Below are the mean nearest-neighbour distance, minimum direct gap and density of 16 crystals that contain selenium. We calculated them with PBEsol, using VASP. Bear in mind that the mean atomic mass is not a computed value. The formula fixes it. These results say nothing about whether each crystal can actually be made. Some of them exist only on paper.

\begin{tabular}{lrrrrr}
\hline
crystal & structure & mean atomic mass (u) & mean nearest-neighbour distance (Å) & minimum direct gap (eV) & density (g/cm³) \\
\hline
Pb7Te6Se & C2/m & 164 & 3.163 & 0.56 & 8.3 \\
CdPb2SeS2 & P-3m1 & 112 & 2.864 & 0.66 & 7.6 \\
ScSbTe2Se & Cm & 100 & 2.820 & 0.33 & 5.9 \\
TaCu3Te2Se2 & Cmm2 & 98 & 2.470 & 1.61 & 6.9 \\
In2CdSe4 & spinel & 94 & 2.674 & 0.27 & 5.9 \\
LiBiSe2 & R3m & 93 & 2.598 & 1.60 & 5.3 \\
Cd4Pb2SeS5 & P3m1 & 92 & 2.605 & 1.11 & 5.4 \\
La2Se2O & Pnma & 90 & 2.602 & 1.61 & 6.1 \\
Zn2Cd2Te2SeS & Amm2 & 90 & 2.510 & 0.45 & 5.5 \\
SrZnTeSe & R3m & 90 & 2.865 & 1.19 & 5.6 \\
AlGaIn2Se6 & P1 & 80 & 2.418 & 0.77 & 4.9 \\
Mg3HgTe2SeS & P3m1 & 80 & 2.600 & 0.51 & 4.6 \\
Mg3Hg2Se3S2 & R3m & 78 & 2.529 & 0.21 & 5.0 \\
Na2SnSe3 & P-1 & 67 & 2.654 & 1.09 & 4.2 \\
Mg3Cd3Se2S4 & Cm & 58 & 2.643 & 0.57 & 4.9 \\
Mg3ZnSe4 & P-6m2 & 57 & 2.558 & 0.71 & 4.0 \\
\hline
\end{tabular}

On the whole, a crystal with a higher mean atomic mass also has a higher density. This is a tendency, not a law. Compare LiBiSe2 and La2Se2O. LiBiSe2 has the higher mean atomic mass, 93 u against 90 u. But its density, 5.3 g/cm³, is lower than the 6.1 g/cm³ of La2Se2O. Density is mean atomic mass divided by volume per atom. For LiBiSe2 the volume per atom is 29.513 Å³, and for La2Se2O it is 24.474 Å³. So LiBiSe2 is less dense, even with its heavier atoms. Cd4Pb2SeS5 and SrZnTeSe also break the pattern. Cd4Pb2SeS5 has the higher mean atomic mass, at 92 u against 90 u. Yet its density is lower: 5.4 g/cm³ against 5.6 g/cm³. Cd4Pb2SeS5 is the less dense crystal, though its atoms are heavier. That comes down to volume. Each atom occupies 28.145 Å³ in Cd4Pb2SeS5 and 26.563 Å³ in SrZnTeSe. Mass divided by volume per atom gives the density. Take the averages. The 3 crystals that contain lead come to 7.1 g/cm³ in density, and the rest to 5.3 g/cm³. The density ranges from 4.0 g/cm³ for Mg3ZnSe4 to 8.3 g/cm³ for Pb7Te6Se.